## Surface energy, ionisation energy, minimum direct gap and electron affinity of films that contain sodium

Below are the surface energy, ionisation energy, minimum direct gap and electron affinity of 9 films that contain sodium. The calculations used PBEsol as implemented in GPAW.

| crystal | crystal structure | film | surface energy (J/m²) | ionisation energy (eV) | minimum direct gap (eV) | electron affinity (eV) |
|---|---|---|---|---|---|---|
| NaHO(010) | P2_1/m | 8.4 Å | 0.425 | 4.2 | 2.766 | 1.5 |
| NaTlF2(11-20) | R-3m | 5.2 Å | 0.376 | 4.9 | 2.432 | 2.4 |
| Na2PtH6(110) | Fm-3m | 10.2 Å | 0.282 | 6.1 | 3.535 | 2.6 |
| KNaLi2Te2(110) | Pmma | 7.0 Å | 0.382 | 4.5 | 1.789 | 2.7 |
| NaAgH2F4(010) | C2/m | 8.8 Å | 0.213 | 5.7 | 2.668 | 3.1 |
| NaGeNO(100) | Pca2_1 | 14.0 Å | 1.092 | 5.6 | 2.362 | 3.2 |
| Na3PS4(001) | I-43m | 6.9 Å | 0.301 | 5.9 | 2.695 | 3.3 |
| NaInTe2(101) | I4/mcm | 10.8 Å | 0.419 | 4.9 | 1.108 | 4.1 |
| NaLiSb2Se4(010) | Cm | 14.3 Å | 0.214 | 4.8 | 0.333 | 4.5 |

Crystals with a larger electron affinity mostly have a smaller minimum direct gap. Na3PS4(001) and KNaLi2Te2(110) go against this tendency. Na3PS4(001) has the larger electron affinity (3.3 eV against 2.7 eV), yet its minimum direct gap is larger: 2.695 eV against 1.789 eV. The minimum direct gap ranges from 0.333 eV for NaLiSb2Se4(010) to 3.535 eV for Na2PtH6(110).